Calculated mean nearest-neighbour distance and surface energy for 11 films with (0001) faces are tabulated here. Method: rigid-ion Morse, program: LAMMPS 22 Jul 2025.

| crystal | crystal structure | film | mean nearest-neighbour distance (Å) | surface energy (J/m²) |
|---|---|---|---|---|
| Gd2O3(0001) | P-3m1 | 11.9 Å | 2.31 | 0.55 |
| Ti3Zn2O8(0001) | R-3m | 4.7 Å | 1.95 | 0.69 |
| Li2MnO2(0001) | P-3m1 | 5.2 Å | 2.02 | 0.69 |
| ZnSnO3(0001) | R-3 | 9.4 Å | 1.99 | 0.88 |
| MgO(0001) | P6_3/mmc | 8.5 Å | 2.02 | 0.88 |
| MgSnO3(0001) | R-3 | 19.0 Å | 2.01 | 0.98 |
| CaSnO3(0001) | R-3 | 20.3 Å | 2.08 | 1.00 |
| MgGeO3(0001) | R-3 | 18.3 Å | 1.88 | 1.22 |
| TiNiO3(0001) | R-3 | 9.2 Å | 1.84 | 1.72 |
| MgTiO3(0001) | R-3 | 4.7 Å | 1.78 | 2.42 |
| Al2O3(0001) | R-3c | 8.8 Å | 1.75 | 2.74 |

Gd2O3(0001) has the largest mean nearest-neighbour distance (2.31 Å), Al2O3(0001) the smallest (1.75 Å). In most cases a higher surface energy comes with a smaller mean nearest-neighbour distance. Not every pair follows this. For CaSnO3(0001) the surface energy is 1.00 J/m², for Ti3Zn2O8(0001) it is 0.69 J/m², yet the mean nearest-neighbour distance of CaSnO3(0001), at 2.08 Å, is larger than the 1.95 Å of Ti3Zn2O8(0001).